### Table of mean nearest-neighbour distance and surface energy for films that contain carbon

The calculations used SevenNet-l3i5 as implemented in SevenNet. They were carried out for 13 films that contain carbon. The table gives the resulting mean nearest-neighbour distance and surface energy.

| crystal | crystal structure | film | mean nearest-neighbour distance (Å) | surface energy (J/m²) |
|---|---|---|---|---|
| LuNi2B2C(100) | I4/mmm | 6.9 Å | 1.819 | 1.8 |
| TaVC2(110) | P4/mmm | 6.5 Å | 2.093 | 1.8 |
| Zr2InC(11-20) | P6_3/mmc | 6.7 Å | 2.382 | 1.4 |
| Hf4C3N(11-20) | R-3m | 8.2 Å | 2.199 | 3.0 |
| HfTiCN(11-20) | R3m | 9.4 Å | 2.082 | 2.8 |
| SnGeSiC(11-20) | R3m | 5.7 Å | 2.051 | 0.9 |
| Hf3TiC4(11-20) | R-3m | 8.0 Å | 2.182 | 3.2 |
| Hf4CN(100) | Cmmm | 11.4 Å | 2.222 | 1.5 |
| Ti2WMoC4(010) | C2/m | 7.6 Å | 2.093 | 3.0 |
| ZrHfCN(11-20) | R3m | 4.9 Å | 2.196 | 2.9 |
| Th3B2C3(110) | P2/m | 13.0 Å | 2.019 | 0.9 |
| TaSiC2(11-20) | P3m1 | 4.8 Å | 1.899 | 1.7 |
| Zr5CN4(110) | I4/mmm | 9.2 Å | 2.220 | 1.3 |

Hf4C3N(11-20) and Zr5CN4(110) are close in mean nearest-neighbour distance, with 2.199 Å and 2.220 Å. They are far apart in surface energy, with 3.0 J/m² and 1.3 J/m². A crystal's mean nearest-neighbour distance gives no clear hint of its surface energy in this set. The 3 crystals that contain titanium have a mean surface energy of 3.0 J/m². The others have a mean of 1.7 J/m².